Calculated minimum direct gap, formation energy and effective electron mass of crystals that contain tin

The following table contains 11 crystals that contain tin. For each, the minimum direct gap, formation energy and effective electron mass were computed with LDA in GPAW 26.7.0.

| crystal | minimum direct gap (eV) | formation energy (eV/atom) | electron mass (mₑ) |
|---|---|---|---|
| Sn4Se3S5 (R3m) | 0.4 | −0.443 | 0.31 |
| Sn4SeS7 (R3m) | 0.7 | −0.493 | 0.37 |
| SiGeSn2N4 (Pmc2_1) | 1.2 | −0.452 | 0.29 |
| PtSnS4 (P3m1) | 1.3 | −0.519 | 0.53 |
| Si7SnC8 (F-43m) | 1.4 | −0.068 | 0.37 |
| SnS2 (CdI2 type) | 1.6 | −0.526 | 0.35 |
| ZrGe2SnO6 (P4/mmm) | 1.7 | −1.849 | 0.28 |
| SiGeSn2O8 (I-4) | 2.0 | −2.165 | 0.23 |
| BaSn2PbO6 (P4/mmm) | 2.1 | −2.128 | 0.24 |
| Ba2TiSnO6 (Pmm2) | 2.6 | −3.030 | 1.13 |
| Ba2Si2SnO8 (P4bm) | 3.0 | −2.919 | 0.44 |

There is a general tendency for the formation energy to be lower in crystals with a larger minimum direct gap. One departure from the trend concerns Si7SnC8 and Sn4SeS7. With a minimum direct gap of 1.4 eV, Si7SnC8 lies above Sn4SeS7 at 0.7 eV, but its formation energy, −0.068 eV/atom, is higher than that of Sn4SeS7, −0.493 eV/atom. Among the crystals in the table, 5 contain oxygen. Their mean formation energy is −2.418 eV/atom, while that of the rest is −0.417 eV/atom.